# Calculated values of formation energies across crystals that contain silicon

The table below lists the formation energies of 13 crystals that contain silicon, calculated with PBE in VASP. Note on the mean atomic mass: it follows from the composition and is not an output of the calculations. Calculations of this kind do not show whether all of these crystals can be made, and some of them exist only on paper.

| crystal | formation energy (eV/atom) | mean atomic mass (u) |
|---|---|---|
| SmAuSi (P4/nmm) | −0.553 | 125 |
| Ta6SiC5 (C2/m) | −0.338 | 98 |
| Dy3Cr2Si2As (Cmcm) | −0.656 | 90 |
| Hf2Cr3Si (P6_3/mmc) | −0.339 | 90 |
| Co2PdPtSi3Ge (Pm) | −0.523 | 72 |
| SiGe7 (Amm2) | 0.014 | 67 |
| NiRu3Si3 (Pnma) | −0.547 | 64 |
| LaVSi3 (P6_3/mmc) | −0.594 | 55 |
| CaZrGa2Si2 (Imm2) | −0.383 | 54 |
| CoNiSi2Ge2 (P4/mmm) | −0.286 | 53 |
| CoRuSi4 (R-3m) | −0.363 | 45 |
| MnNi4SiC2 (I4/mcm) | 0.140 | 43 |
| SiGeSn2O8 (P3) | −1.735 | 39 |

In terms of formation energy, the extremes are MnNi4SiC2 (0.140 eV/atom) and SiGeSn2O8 (−1.735 eV/atom). Within this set, knowing the formation energy of a crystal says little about its mean atomic mass. SmAuSi and NiRu3Si3 have almost the same formation energy (−0.553 eV/atom and −0.547 eV/atom) but clearly different values of mean atomic mass (125 u and 64 u).